### Films that contain aluminium, calculated minimum direct gap, mean nearest-neighbour distance and ionisation energy

Below are minimum direct gap, mean nearest-neighbour distance and ionisation energy of 12 films that contain aluminium, all computed with PBE in VASP.

| crystal | crystal structure | film | minimum direct gap (eV) | mean nearest-neighbour distance (Å) | ionisation energy (eV) |
|---|---|---|---|---|---|
| Al2SbP(010) | Cm | 4.1 Å | 1.88 | 2.3990 | 5.461 |
| Al3Ga2Sb4As(11-20) | R3m | 4.3 Å | 1.46 | 2.5790 | 5.078 |
| Li3Sc2AlAs3I3(10-10) | P31m | 6.0 Å | 0.74 | 2.6167 | 4.956 |
| AlGaTlP3(010) | Imm2 | 8.0 Å | 1.13 | 2.4058 | 5.172 |
| Al2Ga2C3(11-20) | R-3m | 5.0 Å | 0.51 | 1.9633 | 4.714 |
| Al4GeO8(001) | C2/m | 22.9 Å | 1.95 | 1.8054 | 6.579 |
| AlAs(110) | zinc blende | 8.1 Å | 1.67 | 2.4564 | 5.363 |
| Al2O3(010) | Pnnm | 9.7 Å | 3.18 | 1.7187 | 7.409 |
| AlGa2In3N6(10-10) | P31m | 10.1 Å | 0.82 | 1.9677 | 5.381 |
| Al2In3Sb3As2(11-20) | R3m | 6.7 Å | 0.47 | 2.6592 | 4.904 |
| Ga3AlN4(010) | Cm | 4.8 Å | 1.35 | 1.8683 | 5.511 |
| AlGaInP3(010) | Cm | 4.0 Å | 2.08 | 2.3455 | 5.675 |

Mean nearest-neighbour distance ranges from 1.7187 Å for Al2O3(010) to 2.6592 Å for Al2In3Sb3As2(11-20). As ionisation energy rises, mean nearest-neighbour distance mostly falls.

Against this tendency, the ionisation energy of AlAs(110) exceeds that of Al2Ga2C3(11-20) (5.363 eV against 4.714 eV), while its mean nearest-neighbour distance is larger: 2.4564 Å against 1.9633 Å. The ionisation energy of Al2SbP(010) (5.461 eV) is close to that of Ga3AlN4(010) (5.511 eV). Their mean nearest-neighbour distances, 2.3990 Å and 1.8683 Å, are not.